## Point defects in crystals that contain cobalt and their calculated change in volume per atom and distance to the site's neighbours

The following table holds calculated values. It gives the change in volume per atom and distance to the site's neighbours for 13 point defects in crystals that contain cobalt. The calculations used PET-OMat-S in UPET 0.3.1.

```
crystal    crystal structure                                           defect  change in volume (%)  mean distance to neighbours (Å)
Co3Rh3Ru2               P3m1                                         16.7% Zn                  -0.3                           2.6283
CoSi                      R3  25% Fe, +1.6% biaxial strain in the (111) plane                   0.0                           2.5415
Al2CoNi              Heusler                       Fe-doped, cell of 32 atoms                   0.0                           2.4861
CoNi                  P4/mmm                                         6.25% Fe                   0.3                           2.4919
ZrTiCoSi2              I-4m2                                         11.1% Ta                   0.4                           2.5752
Fe3Co5Pd2               P3m1                                         16.7% Cu                   0.5                           2.6104
TaCo2            cubic Laves                       Mn-doped, cell of 24 atoms                   0.5                           2.3632
CoGe                   P2_13                       Ru-doped, cell of 32 atoms                   1.2                           2.7038
Co8Si7Ge                  R3                                         6.25% Ru                   1.5                           2.6025
TaAlCo2              Heusler                       Sn-doped, cell of 32 atoms                   1.5                           2.6462
TiCo3             Cu3Au type                       Zr-doped, cell of 32 atoms                   1.7                           2.6031
CoNi3Si8                R-3m                                         12.5% As                   3.9                           2.4329
CoSO4                   Cmcm                       Cl-doped, cell of 36 atoms                   6.4                           2.1085
```

The change in volume per atom ranges from -0.3 % for Co3Rh3Ru2 with 16.7% Zn to 6.4 % for Cl-doped CoSO4. No clear link between the change in volume per atom and the distance to the site's neighbours appears in this table.